**Tabulated band gaps for crystals of space group Pbam**

Here we turn to 13 crystals of space group Pbam. Their band gaps, as listed in the table, come from calculations with HSE06@PBE performed in GPAW 26.7.0. For the structures themselves, a prior relaxation with r2SCAN was used. Only the mean atomic mass is independent of the calculations. It is obtained from the formula of each crystal.

| crystal | mean atomic mass (u) | band gap (eV) |
|---|---|---|
| Mg2SiO4 | 20 | 6.58 |
| Ca2HfO4 | 46 | 5.65 |
| Ta2O5 | 63 | 4.86 |
| Ca2GeO4 | 31 | 4.54 |
| Nb2O5 | 38 | 4.50 |
| Ca2SnO4 | 38 | 4.46 |
| PbZrO3 | 69 | 3.84 |
| Zn2SnO4 | 45 | 3.01 |
| Ca2PbO4 | 50 | 2.71 |
| Sr2PbO4 | 64 | 2.60 |
| Ba2PbO4 | 78 | 2.54 |
| Nb2Pd3Se8 | 87 | 1.05 |
| Ca5Ga2As6 | 61 | 0.73 |

- Of the crystals listed, Mg2SiO4 has the largest band gap, at 6.58 eV, and Ca5Ga2As6 the smallest, at 0.73 eV.
- Broadly speaking, band gap and mean atomic mass move in opposite directions: the crystals whose band gap is larger mostly show a lower mean atomic mass.
- The tendency is not without exceptions. Thus Ta2O5 has a larger band gap than Zn2SnO4 (4.86 eV against 3.01 eV), yet its mean atomic mass is higher: 63 u compared with 45 u.
- In the series Ca2PbO4 2.71 eV, Sr2PbO4 2.60 eV, Ba2PbO4 2.54 eV, one element is replaced at each step by the next member down its group, and the band gap falls each time.